For 11 crystals that contain bismuth, the maximum atomic spin moments were calculated with r2SCAN, using VASP 6.6.1. The results are collected in the table that follows. The crystal structures used here had previously been relaxed with PBE. No calculation was needed for the mean atomic mass, which is fixed by the composition of each crystal.

| crystal | max. spin moment of an atom (μB) | mean atomic mass (u) |
|---|---|---|
| Mn2BiCl (P-6m2) | 4.27 | 89 |
| FeRuBi2O6 (C2/m) | 3.94 | 67 |
| FeRuBi2O6 (R3) | 3.96 | 67 |
| BiFeO3 (P4mm) | 4.05 | 63 |
| BiFeO3 (R3m) | 3.97 | 63 |
| ScFeBi2O6 (R3) | 4.09 | 61 |
| CrBiO4 (Cmcm) | 1.51 | 54 |
| YCr2BiO6 (R3) | 2.90 | 50 |
| Sc2RuBiO6 (R3) | 0.82 | 50 |
| Cr2BiAsO6 (R3) | 2.90 | 48 |
| Mn3BiO8 (R-3m) | 2.83 | 42 |

The spread in maximum atomic spin moment is bounded by Sc2RuBiO6, at 0.82 μB, and Mn2BiCl, at 4.27 μB. There is a general tendency for the maximum atomic spin moment to be larger where the mean atomic mass is higher. The trend fails for FeRuBi2O6 (C2/m) against ScFeBi2O6: FeRuBi2O6 (C2/m) leads in mean atomic mass (67 u against 61 u), but its maximum atomic spin moment is smaller (3.94 μB against 4.09 μB). CrBiO4 and Cr2BiAsO6 form another exception: CrBiO4 has the higher mean atomic mass (54 u against 48 u), yet its maximum atomic spin moment of 1.51 μB is smaller than the 2.90 μB of Cr2BiAsO6. For the 5 members of the table that contain iron, the mean maximum atomic spin moment comes to 4.00 μB. The other crystals reach a mean of 2.54 μB.